In this section we compare 9 crystals of space group P4mm. With PBE in VASP, we calculate their Fermi velocity and density of states near the Fermi level, which the table lists. The crystal structures come from an earlier relaxation with PBEsol. The formula of each crystal fixes its mean atomic mass, so this column is not a result of the calculations.

```
crystal   mean Fermi velocity (×10⁵ m/s)  mean atomic mass (u)  DOS within 0.2 eV of the Fermi level (states/eV per atom)
Pt2SiGe                            7.844                122.72                                                       0.16
InCuO2                             5.677                 52.59                                                       0.30
IrRuSiGe                           5.024                 98.50                                                       0.47
TiCuAgRu                           3.872                 80.09                                                       0.32
TiAlCuAg                           3.631                 61.57                                                       0.69
HfTiCuRu                           2.967                 97.74                                                       0.84
ScTaMnCo                           2.774                 84.94                                                       0.45
CrFeNiCu                           2.644                 57.52                                                       0.98
TiCoIr2                            2.413                122.81                                                       1.04
```

Most crystals follow one pattern here: the higher the density of states near the Fermi level, the lower the Fermi velocity. The trend breaks for TiAlCuAg and ScTaMnCo. Although the density of states near the Fermi level of TiAlCuAg is higher (0.69 states/eV per atom, compared with 0.45 states/eV per atom for ScTaMnCo), the Fermi velocity of TiAlCuAg is higher (3.631 ×10⁵ m/s, compared with 2.774 ×10⁵ m/s). The density of states near the Fermi level ranges from 0.16 states/eV per atom for Pt2SiGe up to 1.04 states/eV per atom for TiCoIr2.